Below are the volume per atom and minimum optical phonon frequency of 10 crystals of space group P4/nmm, obtained from r2SCAN calculations in VASP 6.6.1.

```
crystal   volume per atom (Å³)  min. optical phonon at Γ (cm⁻¹)
TaMoN                     12.4                            112.7
TaNbN                     13.1                             99.0
MoSiAs                    15.4                            125.5
ThIr2Si2                  17.4                             78.0
LaClO                     19.6                            116.6
Mg2Ge                     20.2                            102.6
LaRuSi                    21.6                             98.2
CaLiSb                    25.2                             81.6
ThSbSe                    27.0                             56.6
ThBi2                     32.2                             40.4
```

MoSiAs has the highest minimum optical phonon frequency in the table, at 125.5 cm⁻¹, and ThBi2 the lowest, at 40.4 cm⁻¹. Ordered by volume per atom, the crystals fall roughly into the reverse order of minimum optical phonon frequency. Compared with TaNbN, LaClO has a larger volume per atom (19.6 Å³ against 13.1 Å³) but a higher minimum optical phonon frequency (116.6 cm⁻¹ against 99.0 cm⁻¹), contrary to the trend. MoSiAs and TaMoN also break the trend: the volume per atom of MoSiAs is larger, at 15.4 Å³ compared with 12.4 Å³, yet its minimum optical phonon frequency is higher, at 125.5 cm⁻¹ compared with 112.7 cm⁻¹. A mean minimum optical phonon frequency of 58.3 cm⁻¹ is found for the 3 crystals that contain thorium, compared with 105.2 cm⁻¹ for all others.